# Computed change in volume per atom, maximum gap near the Fermi level and distance to the site's neighbours of point defects in crystals that contain nitrogen

The table below lists the change in volume per atom, maximum gap near the Fermi level and distance to the site's neighbours of 15 point defects in crystals that contain nitrogen, calculated with PBEsol in VASP 6.6.1.

```
crystal,crystal structure,defect,change in volume (%),max. gap near the Fermi level (eV),mean distance to neighbours (Å)
Sc3InN4,P2/c,"Pb-doped, cell of 32 atoms",1.7,0.67,2.39
YSc2InN4,P2/m,6.25% O,-0.2,0.86,2.36
Sc2GaN3,I4/mmm,"Zn-doped, cell of 30 atoms",0.4,0.38,2.28
Sc2AlInN4,I4/mmm,"O-doped, cell of 32 atoms",0.0,0.74,2.28
ZnSiN2,R-3m,"Li-doped, cell of 28 atoms",-1.0,2.66,2.20
AlGa4N5,R3m,"Cd-doped, cell of 40 atoms",1.7,1.68,2.15
Al2GaN3,Cm,"Sn-doped, cell of 36 atoms",3.1,2.58,2.13
AlIn2N3,P3m1,"Ga-doped, cell of 24 atoms",0.6,0.22,2.04
GaAlN2,P3m1,25% Zn,1.6,2.51,2.00
Al5GaN6,P3m1,"Zn-doped, cell of 48 atoms",0.1,3.19,1.99
Li3N,P6/mmm,"Mg-doped, +1% biaxial strain in the (0001) plane, cell of 32 atoms",1.2,0.70,1.98
Al3GaB2N6,Cm,"Zn-doped, cell of 36 atoms",0.5,3.83,1.96
Ge2SiN4,R3m,"Cr-doped, cell of 28 atoms",0.1,0.29,1.86
ZnN2O6,Pa-3,"As-doped, cell of 36 atoms",3.5,2.46,1.66
LiH2N,I-4,12.5% C,2.0,1.40,1.12
```

The maximum gap near the Fermi level ranges from 0.22 eV for Ga-doped AlIn2N3 to 3.83 eV for Zn-doped Al3GaB2N6. Within this table there is no discernible connection between the distance to the site's neighbours and the maximum gap near the Fermi level.